Listed are 13 crystals of space group P6_3mc that contain carbon. For each, Debye temperature, minimum optical phonon frequency and lattice parameter a were calculated with MACE-MPA-0, using MACE 0.3.16.

```
crystal  elastic Debye temperature (K)  min. optical phonon at Γ (cm⁻¹)  a (Å)
CrAlMoC                         565.57                               75  2.935
CrAlWC                          487.42                               62  2.965
TiMoSiC                         566.08                               79  3.014
TaCrAlC                         514.71                               68  3.021
NbCrAlC                         572.33                               83  3.028
TiAlMoC                         602.86                               81  3.032
TiAlWC                          526.98                               69  3.036
MoSiC2                          599.83                               81  3.064
NbAlWC                          441.75                               63  3.091
ZrAlWC                          416.65                               56  3.154
VGaC2                           512.06                               78  3.266
HfSiC2                          273.78                               28  3.342
AlInCO                          495.34                               64  3.352
```

The highest Debye temperature in the table is that of TiAlMoC (602.86 K), the lowest that of HfSiC2 (273.78 K). The data show a general tendency for minimum optical phonon frequency to increase as Debye temperature increases.

TiAlWC departs from the tendency relative to VGaC2: Debye temperature 526.98 K against 512.06 K, minimum optical phonon frequency 69 cm⁻¹ against 78 cm⁻¹. Its minimum optical phonon frequency is thus lower although its Debye temperature is higher. Crystals that contain molybdenum (4 entries) have a mean Debye temperature of 583.59 K, the others one of 471.22 K.